### Summary of bulk modulus, shear modulus, maximum zone-centre phonon frequency without LO shift and mean nearest-neighbour distance for crystals that contain nickel

This memo covers 6 crystals that contain nickel. Their bulk modulus, shear modulus, maximum zone-centre phonon frequency without LO shift and mean nearest-neighbour distance were calculated with MACE using MACE-MPA-0+D3(BJ), and the results are tabulated below.

```
crystal                bulk modulus (GPa)  shear modulus (GPa)  max. phonon at Γ, no LO shift (cm⁻¹)  mean nearest-neighbour distance (Å)
TiNiGe (half-Heusler)                 149                70.50                                250.69                                2.423
NiPtRu2Ge4 (Pm)                       175                69.52                                263.69                                2.433
TiNiCl6 (R3)                           17                 9.07                                316.61                                2.355
TiNiSi (half-Heusler)                 160                75.45                                335.92                                2.383
NiRuSi2 (P2_1)                        240                96.38                                403.32                                2.342
K4NiPtH4 (P4/mmm)                      17                 9.01                               1963.10                                2.081
```

The mean nearest-neighbour distance ranges from 2.081 Å for K4NiPtH4 to 2.433 Å for NiPtRu2Ge4. There is a general tendency for the maximum zone-centre phonon frequency without LO shift to be lower where the mean nearest-neighbour distance is larger. NiPtRu2Ge4 and TiNiGe are an exception: the mean nearest-neighbour distance of NiPtRu2Ge4 is larger (2.433 Å against 2.423 Å), but its maximum zone-centre phonon frequency without LO shift of 263.69 cm⁻¹ is higher than that of TiNiGe (250.69 cm⁻¹).